Below are 8 crystals that contain sulfur with their net spin moment per atom and band gap. The values come from HSEsol calculations run in VASP. Relaxation of the structures was done earlier, using PBEsol. Unlike the other columns, the mean atomic mass needs no calculation. The formula fixes it.

```
crystal,structure,mean atomic mass (u),net moment per atom (μB),band gap (eV)
KMnCu3S4,P-43m,45.88,0.333,0.00
KVCu3S4,P-43m,45.44,0.111,0.00
GdS,zinc blende,94.66,3.640,0.00
V2CuS4,spinel,41.95,0.429,0.00
FeS,rock salt,43.95,1.998,0.00
Cs4MoS4,P-43m,83.98,0.222,1.45
Rb4MoS4,P-43m,62.90,0.222,1.45
LiCrS2,C2/m,30.76,0.000,2.04
```

- Where the net spin moment per atom is larger, the band gap is mostly smaller.
- Cs4MoS4 and KVCu3S4 go against this. Although Cs4MoS4 has the larger net spin moment per atom of the two (0.222 μB and 0.111 μB), its band gap of 1.45 eV is larger than the 0.00 eV of KVCu3S4.
- The net spin moment per atom ranges from 0.000 μB for LiCrS2 to 3.640 μB for GdS.